### Crystals that contain barium, calculated band gaps

The table lists the band gaps of 11 crystals that contain barium, calculated with r2SCAN in GPAW 26.7.0. Before these calculations, each structure was relaxed with PBEsol. The mean atomic mass is not a calculated result. It follows from the formula.

```
crystal,structure,band gap (eV),mean atomic mass (u)
Ba4Sr,I4/m,0.00,127.39
BaInAuAs2,P3m1,0.00,119.79
Ba6NaLiN2,P-6m2,0.00,88.19
Ba2Si3Ge,Imm2,0.00,71.92
BaSrLi2Br6,P4/mmm,3.99,71.83
Ba2CeZrO6,P4/mmm,2.66,60.20
Ba2HfTiO6,Fm-3m,2.89,59.70
BaTi2SnO6,Imm2,1.67,44.78
BaCaZrTiO6,F-43m,2.91,41.25
BaZrAl2O6,I-42m,3.42,37.85
BaCaTi2O6,Imm2,2.74,36.91
```

Where the mean atomic mass is higher, the band gap is mostly smaller. BaSrLi2Br6 and BaCaTi2O6 do not fit. The mean atomic mass is higher for BaSrLi2Br6 (71.83 u against 36.91 u), while the band gap of BaSrLi2Br6 is larger (3.99 eV against 2.74 eV).